Calculated Fermi velocity, lattice parameter a and density of states near the Fermi level for crystals of space group P4/mmm

For 9 crystals of space group P4/mmm, the Fermi velocity, lattice parameter a and density of states near the Fermi level were calculated with PBE+D3(BJ) in CP2K 2026.2, and the results are collected below. The mean atomic mass in the table is not a result of the calculations but follows directly from the formula.

<table>
<tr><th>crystal</th><th>mean Fermi velocity (×10⁵ m/s)</th><th>a (Å)</th><th>mean atomic mass (u)</th><th>DOS within 0.2 eV of the Fermi level (states/eV per atom)</th></tr>
<tr><td>Al2AsN</td><td>3.8</td><td>3.3845</td><td>35.7</td><td>0.18</td></tr>
<tr><td>CuGePF</td><td>10.8</td><td>3.6330</td><td>46.5</td><td>0.16</td></tr>
<tr><td>Li2InSb</td><td>10.5</td><td>3.3652</td><td>62.6</td><td>0.28</td></tr>
<tr><td>CdSnS2</td><td>7.0</td><td>3.9695</td><td>73.8</td><td>0.17</td></tr>
<tr><td>CuPbPF</td><td>10.3</td><td>4.0606</td><td>80.2</td><td>0.20</td></tr>
<tr><td>GaSb</td><td>10.7</td><td>3.2272</td><td>95.7</td><td>0.47</td></tr>
<tr><td>CuAu</td><td>10.5</td><td>2.8355</td><td>130.3</td><td>0.31</td></tr>
<tr><td>AgAu</td><td>12.6</td><td>2.8525</td><td>152.4</td><td>0.26</td></tr>
<tr><td>InAu</td><td>13.1</td><td>3.7355</td><td>155.9</td><td>0.26</td></tr>
</table>

Crystals with a larger lattice parameter a tend to have a lower density of states near the Fermi level. CuPbPF and CuGePF provide a counterexample. The lattice parameter a of CuPbPF is larger (4.0606 Å against 3.6330 Å), but the density of states near the Fermi level of CuPbPF is higher (0.20 states/eV per atom against 0.16 states/eV per atom).